Table of effective electron mass, mean nearest-neighbour distance and effective hole mass for crystals that contain aluminium

For each of 8 crystals that contain aluminium the table gives effective electron mass, mean nearest-neighbour distance and effective hole mass from PBE calculations run in GPAW.

| crystal | electron mass (mₑ) | mean nearest-neighbour distance (Å) | hole mass (mₑ) |
|---|---|---|---|
| Al2InSbAs2 (I-4m2) | 0.1 | 2.5715 | 0.114 |
| AlGaIn2S6 (R3) | 0.1 | 2.4738 | 0.676 |
| AlGa3SbP3 (R3m) | 0.1 | 2.4448 | 0.164 |
| Al4Sb2AsP (P3m1) | 0.2 | 2.5225 | 0.253 |
| AlCuS2 (I-42d) | 0.2 | 2.2949 | 0.726 |
| ScAlGa2N4 (P2/m) | 0.3 | 2.1167 | 0.585 |
| BaZrAl2O6 (R32) | 0.9 | 2.0165 | 1.111 |
| HfAl2PbO6 (Imm2) | 1.1 | 1.9854 | 1.288 |

No crystal in the table exceeds Al2InSbAs2 in mean nearest-neighbour distance (2.5715 Å), and none falls below HfAl2PbO6 (1.9854 Å). A larger mean nearest-neighbour distance generally goes with a smaller effective electron mass here, though not in every case. The tendency fails for Al4Sb2AsP compared with AlGa3SbP3. Its mean nearest-neighbour distance is larger (2.5225 Å against 2.4448 Å), but its effective electron mass is larger (0.2 mₑ against 0.1 mₑ).